**Elastic constant C12, elastic constant C33 and Poisson's ratio of crystals of space group P4mm, computed values**

The elastic constant C12, elastic constant C33 and Poisson's ratio of the 13 crystals of space group P4mm in the following table are calculated values, obtained with MACE-MPA-0 as implemented in MACE.

| crystal | C12 (GPa) | C33 (GPa) | Poisson's ratio |
|---|---|---|---|
| Ti2ZnPt | 140 | 162 | 0.33 |
| Mg2ZnCuO4 | 83 | 171 | 0.32 |
| Sr2ZrHfO6 | 79 | 207 | 0.31 |
| MnFeCoPt | 95 | 224 | 0.34 |
| Fe7CoNi5Pd | 68 | 245 | 0.31 |
| Ni2PdPt | 119 | 261 | 0.33 |
| Al2NiCuRu2 | 149 | 271 | 0.29 |
| Zr2Ti2SiGe | 109 | 278 | 0.30 |
| Fe2Co3Pt3 | 170 | 289 | 0.31 |
| Fe2Ni3Pt3 | 171 | 307 | 0.31 |
| NiPtSiGe | 129 | 329 | 0.35 |
| ZrHfTi2N4 | 207 | 469 | 0.28 |
| WTeO6 | 197 | 470 | 0.24 |

Of all the crystals in the table, WTeO6 shows the highest elastic constant C33 (470 GPa) and Ti2ZnPt the lowest (162 GPa). The elastic constant C33 and the elastic constant C12 tend to rise together: where the elastic constant C33 is higher, the elastic constant C12 is mostly higher too. Fe7CoNi5Pd and Ti2ZnPt go against this: Fe7CoNi5Pd has the higher elastic constant C33 of the two (245 GPa against 162 GPa), yet its elastic constant C12 is lower (68 GPa against 140 GPa). The comparison of NiPtSiGe with Al2NiCuRu2 yields an exception too, because the elastic constant C33 of NiPtSiGe is higher (329 GPa against 271 GPa) and yet its elastic constant C12 is lower, 129 GPa as opposed to 149 GPa for Al2NiCuRu2.